Below, 14 crystals that contain bismuth are listed together with their density and mean nearest-neighbour distance, which were obtained from SevenNet-0+D3(BJ) calculations in SevenNet. The values of mean atomic mass were obtained from the formula, not from the calculations.

\begin{tabular}{lrrrr}
\hline
crystal & structure & mean atomic mass (u) & density (g/cm³) & mean nearest-neighbour distance (Å) \\
\hline
Bi5SbTe6 & P3m1 & 161.02 & 8.049 & 3.0758 \\
Bi2Te3 & R3m & 160.15 & 7.879 & 3.0991 \\
Bi4Sb2Te9 & C2/m & 148.52 & 7.514 & 3.0634 \\
Ga2InBiO6 & P-3m1 & 55.92 & 7.357 & 2.0290 \\
Bi4Se3S3 & C2/m & 116.90 & 7.194 & 2.8140 \\
BiSb3Te6 & R3m & 133.99 & 6.978 & 3.0467 \\
LiBiO2 & P-6m2 & 61.98 & 6.653 & 2.2703 \\
BiSb3Te3S3 & Cm & 105.32 & 6.262 & 2.8198 \\
NaTi2BiO6 & Fm-3m & 42.37 & 6.096 & 2.0922 \\
Bi3As5O12 & P1 & 59.68 & 6.091 & 1.8534 \\
Y2Cu3BiO6 & C2/m & 56.12 & 5.837 & 1.9448 \\
CsRbBi2F8 & P2/m & 65.69 & 5.714 & 2.4155 \\
Al2BiAs & P-4m2 & 84.47 & 5.245 & 2.5295 \\
Sr2NbBiO6 & Amm2 & 57.31 & 4.081 & 2.0453 \\
\hline
\end{tabular}

For Bi2Te3 a mean nearest-neighbour distance of 3.0991 Å was obtained, the largest in the set, and for Bi3As5O12 one of 1.8534 Å, the smallest. Where the mean atomic mass is higher, the mean nearest-neighbour distance is mostly larger too. This tendency is not followed by Bi3As5O12 and NaTi2BiO6. Although Bi3As5O12 has the higher mean atomic mass (59.68 u, compared with 42.37 u for NaTi2BiO6), its mean nearest-neighbour distance of 1.8534 Å is smaller than the 2.0922 Å of NaTi2BiO6.